For 18 crystals of two elements, the longitudinal speed of sound, Young's modulus and transverse speed of sound below were calculated with optB88-vdW using SIESTA.

| crystal | structure | longitudinal speed of sound (km/s) | Young's modulus (GPa) | transverse speed of sound (km/s) |
|---|---|---|---|---|
| HgTe | NiAs type | 2.638 | 26 | 0.986 |
| HgTe | wurtzite | 2.769 | 27 | 1.138 |
| HgTe | P3_121 | 2.692 | 47 | 1.458 |
| Pt3Pb | Cu3Au type | 3.587 | 126 | 1.575 |
| CdSe | zinc blende | 3.582 | 38 | 1.613 |
| LaIn | CsCl type | 3.369 | 51 | 1.680 |
| IrPb | P6/mmm | 3.472 | 115 | 1.706 |
| PbF2 | fluorite | 3.844 | 71 | 1.864 |
| InF3 | R-3c | 4.055 | 60 | 2.111 |
| TiZn3 | Cu3Au type | 4.955 | 128 | 2.700 |
| Al3Rh | Cu3Au type | 5.932 | 105 | 2.739 |
| Mg2Sn | antifluorite | 4.793 | 71 | 2.898 |
| ZrO2 | P4_2/nmc | 6.546 | 162 | 3.188 |
| Al3Co | Cu3Au type | 6.881 | 144 | 3.616 |
| AlRu | CsCl type | 6.550 | 260 | 3.634 |
| GaN | zinc blende | 6.998 | 237 | 4.021 |
| GeO2 | P4_2/mnm | 7.506 | 265 | 4.234 |
| SiO2 | P4_2/mnm | 11.338 | 466 | 6.844 |

The highest Young's modulus belongs to SiO2 (466 GPa), the lowest Young's modulus to HgTe (NiAs type) (26 GPa). The Young's modulus mostly follows the longitudinal speed of sound, being higher in crystals whose longitudinal speed of sound is higher.

InF3 and IrPb run against the tendency. InF3 has the higher longitudinal speed of sound, 4.055 km/s against 3.472 km/s, yet the lower Young's modulus, 60 GPa against 115 GPa. Another exception concerns Mg2Sn, whose longitudinal speed of sound of 4.793 km/s is higher than the 3.587 km/s of Pt3Pb, but whose Young's modulus of 71 GPa is lower than the 126 GPa of Pt3Pb. The 3 crystals that contain oxygen have a mean Young's modulus of 298 GPa, the others one of 100 GPa.